Distance to the site's neighbours and maximum gap near the Fermi level for bismuth-doped crystals

Calculated values of distance to the site's neighbours and maximum gap near the Fermi level are reported here for 9 bismuth-doped crystals. They were obtained with GPAW at the PBEsol level.

```
crystal    crystal structure                                                              defect  mean distance to neighbours (Å)  max. gap near the Fermi level (eV)
GeO2                P4_2/mnm                                          Bi-doped, cell of 24 atoms                            2.125                                0.23
SiGe2                   Imma                                          Bi-doped, cell of 30 atoms                            2.701                                0.30
MgFe2SnO6                 R3                                          Bi-doped, cell of 40 atoms                            2.296                                0.59
Si4SnC5                 P3m1                                          Bi-doped, cell of 40 atoms                            2.209                                0.61
Li5TiP3                 C2/c                                          Bi-doped, cell of 36 atoms                            2.686                                0.73
Cd2SeS                   R3m  Bi-doped, −3% biaxial strain in the (0001) plane, cell of 28 atoms                            2.787                                0.97
SrHfO3      cubic perovskite                                          Bi-doped, cell of 40 atoms                            2.134                                1.22
CaH2                    Pnma                                          Bi-doped, cell of 24 atoms                            2.479                                1.36
TiGeO3                     –                                   Bi-doped, sheet, cell of 30 atoms                            2.085                                1.64
```

The data do not reveal any clear connection between the distance to the site's neighbours and the maximum gap near the Fermi level. Bi-doped GeO2 (2.125 Å) and Bi-doped SrHfO3 (2.134 Å) differ little in distance to the site's neighbours. Their maximum gaps near the Fermi level, 0.23 eV and 1.22 eV, are however clearly distinct.